For 16 crystals of space group Pmc2_1 that contain germanium, the mean nearest-neighbour distance and formation energy were computed at the SevenNet-0 level with SevenNet 0.13.0. The table gives the results. The mean atomic mass is not a result of the calculations. It follows directly from the formula.

```
crystal,mean nearest-neighbour distance (Å),mean atomic mass (u),formation energy (eV/atom)
Rh2SiGe,2.442,77,-0.689
Pt4Si3Ge,2.426,117,-0.634
Ir4Si3Ge,2.423,116,-0.624
Pt2SiGe,2.429,123,-0.575
PtRuSiGe,2.426,99,-0.556
PdPtSiGe,2.461,101,-0.522
Pd2SiGe,2.479,78,-0.506
CoPtSiGe,2.338,89,-0.495
Co4Si3Ge,2.317,49,-0.485
NiPtSiGe,2.385,89,-0.479
Ni4Si3Ge,2.309,49,-0.455
CoNiSiGe,2.338,55,-0.413
Ni2SiGe,2.329,55,-0.396
Co2SiGe,2.325,55,-0.396
Ni3PtGe4,2.401,83,-0.354
CoNiGe2,2.368,66,-0.295
```

The mean nearest-neighbour distance is largest for Pd2SiGe at 2.479 Å and smallest for Ni4Si3Ge at 2.309 Å. The mean nearest-neighbour distance and the mean atomic mass tend to move together. Where the mean nearest-neighbour distance is larger, the mean atomic mass is mostly higher too. Compare Pd2SiGe and Ir4Si3Ge: the mean nearest-neighbour distance is 2.479 Å for Pd2SiGe and 2.423 Å for Ir4Si3Ge, while the mean atomic mass is 78 u and 116 u. Against the tendency, the mean atomic mass of Pd2SiGe is lower. Along Ni2SiGe 2.329 Å, Pd2SiGe 2.479 Å, Pt2SiGe 2.429 Å, where a single element moves down its group, the mean nearest-neighbour distance shows no steady trend.